Listed here are 6 crystals of space group R-3m that contain silicon with their density, mean nearest-neighbour distance and lattice parameter c. The values were calculated with vdW-DF-cx, using SIESTA. The mean atomic mass is not a calculated result but follows directly from the formula.

| crystal | density (g/cm³) | mean atomic mass (u) | mean nearest-neighbour distance (Å) | c (Å) |
|---|---|---|---|---|
| Nb2CoNiSi2 | 6.5 | 59.93 | 2.396 | 22.0972 |
| CoRuSi4 | 5.4 | 45.39 | 2.323 | 20.5411 |
| Nb2NiRuSi2 | 6.8 | 66.96 | 2.476 | 21.7587 |
| CoNiSi4 | 4.9 | 38.33 | 2.310 | 18.6477 |
| NiRuSi4 | 5.3 | 45.35 | 2.368 | 19.5921 |
| Nb2NiIrSi2 | 8.3 | 82.15 | 2.476 | 22.5636 |

The lattice parameter c is largest for Nb2NiIrSi2 and smallest for CoNiSi4, the two values being 22.5636 Å and 18.6477 Å. As a rule, though not without exceptions, the crystals whose mean atomic mass is higher also have the larger lattice parameter c.

Compared with Nb2CoNiSi2, Nb2NiRuSi2 has the higher mean atomic mass (66.96 u against 59.93 u) and yet the smaller lattice parameter c (21.7587 Å against 22.0972 Å). Crystals that contain niobium, 3 in number, show a mean lattice parameter c of 22.1398 Å, compared with 19.5936 Å for the rest.